## Elastic constant C13, bulk modulus and minimum optical phonon frequency across elemental crystals

We calculated elastic constant C13, bulk modulus and minimum optical phonon frequency for 13 elemental crystals with PET-MAD-S 1.6, using UPET. The table gives the results.

| crystal | structure | C13 (GPa) | bulk modulus (GPa) | min. optical phonon at Γ (cm⁻¹) |
|---|---|---|---|---|
| Zr | hcp | 46.04 | 83 | 88.2 |
| Ir | hcp | 169.77 | 280 | 100.9 |
| Al | hcp | 43.35 | 86 | 159.2 |
| Fe | hcp | 144.48 | 268 | 247.5 |
| Ti | P6/mmm | 48.12 | 103 | 146.2 |
| Te | P3_221 | 17.69 | 18 | 83.2 |
| Si | R-3 | 38.58 | 81 | 144.1 |
| Ru | hcp | 137.45 | 263 | 187.6 |
| Li | hcp | 3.81 | 13 | 126.7 |
| Al | P6_3/mmc | 54.10 | 86 | 94.1 |
| Hf | hcp | 29.54 | 81 | 81.5 |
| Li | R-3m | 3.91 | 13 | 111.8 |
| Te | P3_121 | 17.65 | 18 | 84.4 |

Of the crystals listed, Ir has the highest elastic constant C13 (169.77 GPa) and Li (hcp) the lowest elastic constant C13 (3.81 GPa). Crystals with a higher elastic constant C13 mostly have a higher bulk modulus. An exception: the elastic constant C13 of Zr is higher than that of Al (hcp) (46.04 GPa against 43.35 GPa), whereas its bulk modulus is lower (83 GPa against 86 GPa).